**Density, Young's modulus, effective electron mass and bulk modulus across crystals of space group Cmmm**

This brief covers 7 crystals of space group Cmmm. For each, it gives density, Young's modulus, effective electron mass and bulk modulus. The values come from PBE calculations run in GPAW 26.7.0.

| crystal | density (g/cm³) | Young's modulus (GPa) | electron mass (mₑ) | bulk modulus (GPa) |
|---|---|---|---|---|
| Cs4HI2F | 3.81 | 12 | 0.62 | 9.17 |
| MgZnF4 | 3.89 | 104 | 0.51 | 94.88 |
| TiGeO4 | 4.97 | 299 | 0.52 | 211.01 |
| MgMnF4 | 3.42 | 93 | 0.52 | 89.67 |
| Zr3GeO8 | 5.40 | 256 | 0.69 | 198.34 |
| SnSiO4 | 5.71 | 312 | 0.26 | 223.71 |
| HfGeO4 | 7.68 | 286 | 0.32 | 212.97 |

Sorting by effective electron mass roughly reverses the order by bulk modulus. The crystals with a larger effective electron mass mostly show a lower bulk modulus. Zr3GeO8 and MgMnF4 form an exception. Zr3GeO8 has a larger effective electron mass (0.69 mₑ against 0.52 mₑ). Its bulk modulus is higher all the same (198.34 GPa against 89.67 GPa). The effective electron mass spans from 0.26 mₑ for SnSiO4 to 0.69 mₑ for Zr3GeO8.